The table holds Grüneisen parameter, band gap and Poisson's ratio for 7 crystals that contain bromine. The values come from PBEsol calculations run in VASP. Calculations with PBEsol usually give band gaps smaller than those measured.

| crystal | Grüneisen parameter at 300 K | band gap (eV) | Poisson's ratio |
|---|---|---|---|
| Cu2IBr (P-4m2) | 1.18 | 0.7 | 0.3691 |
| Rb2IBrO6 (R3m) | 1.67 | 3.1 | 0.2228 |
| SrHBr (P4/nmm) | 1.61 | 3.4 | 0.2503 |
| K4I3Br (Pm-3m) | 1.74 | 3.9 | 0.2833 |
| CsRbBr2 (P4/mmm) | 1.67 | 4.1 | 0.2971 |
| Cs3Br2Cl (P-3m1) | 2.30 | 4.6 | 0.2598 |
| BaBrF (P4/nmm) | 1.78 | 4.7 | 0.3066 |

The tendency is clear but not strict: a larger Grüneisen parameter usually means a larger band gap. Compare Rb2IBrO6 with SrHBr: Grüneisen parameter 1.67 against 1.61, band gap 3.1 eV against 3.4 eV. The Grüneisen parameter of Rb2IBrO6 is larger, yet its band gap is smaller.